## A table of mean nearest-neighbour distance, effective hole mass and effective electron mass for crystals that contain zirconium

Using the unnamed code at the PBEsol level, the mean nearest-neighbour distance, effective hole mass and effective electron mass were worked out for 7 crystals that contain zirconium, as the table shows.

```
crystal                mean nearest-neighbour distance (Å)  hole mass (mₑ)  electron mass (mₑ)
Zr2Hf2SnO10 (R-3m)                                    2.19             0.9               2.107
ZrPtGe (half-Heusler)                                 2.66             0.4               1.105
ZrTiO4 (P2_1/c)                                       1.97             2.7               0.924
ZrSi3O8 (P3m1)                                        1.64             1.7               0.699
ZrHf5Ni3Pt3Ge6 (Pmm2)                                 2.57             0.5               0.585
ZrHf2Pb3O9 (P4mm)                                     2.13             0.6               0.321
ZrSn2N4 (R3m)                                         2.11             1.2               0.171
```

The mean nearest-neighbour distance ranged from 1.64 Å for ZrSi3O8 to 2.66 Å for ZrPtGe. Crystals with a larger effective hole mass mostly had a smaller mean nearest-neighbour distance. The tendency did not hold for Zr2Hf2SnO10 and ZrHf2Pb3O9. Although Zr2Hf2SnO10 had the larger effective hole mass, 0.9 mₑ against 0.6 mₑ, its mean nearest-neighbour distance was larger (2.19 Å against 2.13 Å).